Table of band gap, mean nearest-neighbour distance and longitudinal speed of sound for crystals that contain sodium

The table lists band gap, mean nearest-neighbour distance and longitudinal speed of sound for 17 crystals that contain sodium. All values were calculated at the PBE level with SIESTA.

```
crystal       structure  band gap (eV)  mean nearest-neighbour distance (Å)  longitudinal speed of sound (km/s)
Na3SbSe2S2         Fmm2          1.144                                2.641                                2.58
Na3SbSe4          I-43m          0.756                                2.772                                2.78
Na4PtRuSb4         C2/m          0.000                                2.866                                2.94
Na6ZnCd2           C2/m          0.000                                3.016                                3.03
NaHgP            P4/nmm          0.000                                2.809                                3.10
Na4Br3F           Pm-3m          4.220                                2.917                                3.69
NaLiBrCl            R3m          4.537                                2.740                                4.05
NaPt2       cubic Laves          0.000                                2.833                                4.13
NaZn2TlF6          Pmm2          3.770                                2.183                                4.38
NaLuO2         I4_1/amd          3.771                                2.261                                4.93
KNaH2            P4/mmm          2.472                                2.669                                5.01
Na4SeSO8           F222          3.006                                1.833                                5.05
NaLaO2         I4_1/amd          3.164                                2.452                                5.42
NaLiS          P6_3/mmc          3.028                                2.599                                5.60
NaLiTa2O4         P-3m1          1.602                                2.177                                5.64
Na4H3F            Pm-3m          3.815                                2.400                                5.75
Na3LiH4           Pm-3m          3.525                                2.344                                6.53
```

Of all entries, Na3LiH4 has the highest longitudinal speed of sound, 6.53 km/s. Na3SbSe2S2 has the lowest one, 2.58 km/s. Crystals with a higher longitudinal speed of sound mostly have a smaller mean nearest-neighbour distance. Na4Br3F and Na3SbSe2S2 go against this tendency. Na4Br3F has the higher longitudinal speed of sound (3.69 km/s against 2.58 km/s), but its mean nearest-neighbour distance is larger (2.917 Å against 2.641 Å). Another exception is NaLiS compared with NaZn2TlF6. The higher longitudinal speed of sound belongs to NaLiS, with 5.60 km/s versus 4.38 km/s for NaZn2TlF6. The mean nearest-neighbour distance of NaLiS is still larger, at 2.599 Å versus 2.183 Å for NaZn2TlF6. KNaH2 has a longitudinal speed of sound of 5.01 km/s and Na4SeSO8 one of 5.05 km/s. Their mean nearest-neighbour distance values, 2.669 Å and 1.833 Å, lie well apart.

With PBE, calculated band gaps usually come out below the measured values.